## Calculated substitution energy and distance to the site's neighbours of point defects in crystals that contain indium

The table below lists the substitution energy and distance to the site's neighbours of 11 point defects in crystals that contain indium, all calculated with PBEsol in VASP.

<table>
<tr><th>crystal</th><th>crystal structure</th><th>defect</th><th>substitution energy (eV)</th><th>mean distance to neighbours (Å)</th></tr>
<tr><td>Sc3InB</td><td>Pm-3m</td><td>N-doped, cell of 35 atoms</td><td>−4.3</td><td>2.246</td></tr>
<tr><td>InRu</td><td>CsCl type</td><td>Hf-doped, cell of 32 atoms</td><td>−2.4</td><td>2.765</td></tr>
<tr><td>AlGaIn2N4</td><td>I-4</td><td>Si-doped, cell of 32 atoms</td><td>−1.3</td><td>1.815</td></tr>
<tr><td>In6SbAs5</td><td>P3m1</td><td>S-doped, cell of 36 atoms</td><td>−0.2</td><td>2.675</td></tr>
<tr><td>In2Pt</td><td>antifluorite</td><td>Au-doped, cell of 24 atoms</td><td>0.6</td><td>2.818</td></tr>
<tr><td>Nb3In</td><td>Pm-3n</td><td>Cd-doped, cell of 32 atoms</td><td>0.7</td><td>2.938</td></tr>
<tr><td>InAlSb2</td><td>R3m</td><td>Pb-doped, cell of 28 atoms</td><td>0.9</td><td>2.964</td></tr>
<tr><td>Al2In4Sb3As3</td><td>P3m1</td><td>Sn-doped, cell of 36 atoms</td><td>0.9</td><td>2.672</td></tr>
<tr><td>In3SbAsP</td><td>Pm</td><td>Si-doped, cell of 24 atoms</td><td>1.2</td><td>2.552</td></tr>
<tr><td>AlInAsP</td><td>R3m</td><td>Hg-doped, cell of 28 atoms</td><td>1.4</td><td>2.541</td></tr>
<tr><td>AlGaInN3</td><td>P3m1</td><td>Si-doped, cell of 24 atoms</td><td>1.6</td><td>1.811</td></tr>
</table>

Among the entries, Si-doped AlGaInN3 has the highest substitution energy at 1.6 eV, while N-doped Sc3InB has the lowest, at −4.3 eV. The distance to the site's neighbours and the substitution energy show no clear relation to each other in this table. Similar distances to the site's neighbours, 1.815 Å for Si-doped AlGaIn2N4 and 1.811 Å for Si-doped AlGaInN3, go here with distinctly different substitution energies, −1.3 eV and 1.6 eV. The energies listed are for neutral defects, where atoms are exchanged with the pure elements.